The entries in the table are the band gap and formation energy of 15 crystals that contain oxygen, computed with AM05 in Quantum ESPRESSO. The mean atomic mass is simply obtained from the formula, whereas the other values come from the calculations.

| crystal | structure | band gap (eV) | formation energy (eV/atom) | mean atomic mass (u) |
|---|---|---|---|---|
| La2YScO6 | P3m1 | 3.3 | -3.33 | 50.77 |
| ScAlO3 | R-3 | 4.7 | -3.16 | 23.99 |
| BaTiO3 | P4mm | 1.8 | -3.10 | 46.64 |
| ZrTiO4 | F-43m | 4.0 | -3.07 | 33.85 |
| SrO | rock salt | 3.3 | -2.70 | 51.81 |
| LiNbO3 | cubic perovskite | 1.7 | -2.39 | 29.57 |
| TiGeO4 | F-43m | 4.4 | -2.30 | 30.75 |
| Cs2TaNbO6 | P4/mmm | 1.3 | -2.29 | 63.57 |
| TiSnO4 | F-43m | 3.9 | -2.13 | 38.43 |
| BaPbO3 | Imma | 0.3 | -1.69 | 78.51 |
| LiOsO3 | R-3c | 0.0 | -1.32 | 49.03 |
| Al2CO | R-3m | 0.6 | -1.20 | 20.49 |
| Al2CO | I-42d | 1.8 | -1.15 | 20.49 |
| InAgO | P4/mmm | 0.0 | -0.19 | 79.56 |
| InHgO | P4/mmm | 0.0 | -0.08 | 110.47 |

The mean band gap is 3.5 eV for the 4 crystals that contain titanium and 1.5 eV for all other crystals in the table. If the crystals are compared in pairs, the one with the larger band gap mostly has the lower formation energy. The trend does not hold for TiGeO4 and BaTiO3. With 4.4 eV, TiGeO4 has the larger band gap (against 1.8 eV for BaTiO3), but its formation energy is higher: -2.30 eV/atom against -3.10 eV/atom.